### Computed lattice parameter a and density of states near the Fermi level: crystals of space group P3m1 that contain tin

The lattice parameter a and density of states near the Fermi level of 6 crystals of space group P3m1 that contain tin in this table come from LAK calculations in VASP 6.6.1.

| crystal | a (Å) | DOS within 0.2 eV of the Fermi level (states/eV per atom) |
|---|---|---|
| Ta4PtSnC4 | 3.61 | 0.56 |
| Ge3Sn2C3 | 3.64 | 0.07 |
| Si5Sn3 | 4.14 | 0.15 |
| SiSn3 | 4.51 | 0.04 |
| InNiAu2Sn | 4.57 | 0.41 |
| InAuPd3Sn | 4.69 | 0.41 |

In this table the lattice parameter a and the density of states near the Fermi level show no clear relation. The lattice parameter a barely separates Ta4PtSnC4 from Ge3Sn2C3 (3.61 Å, 3.64 Å). The density of states near the Fermi level does: 0.56 states/eV per atom for Ta4PtSnC4, 0.07 states/eV per atom for Ge3Sn2C3.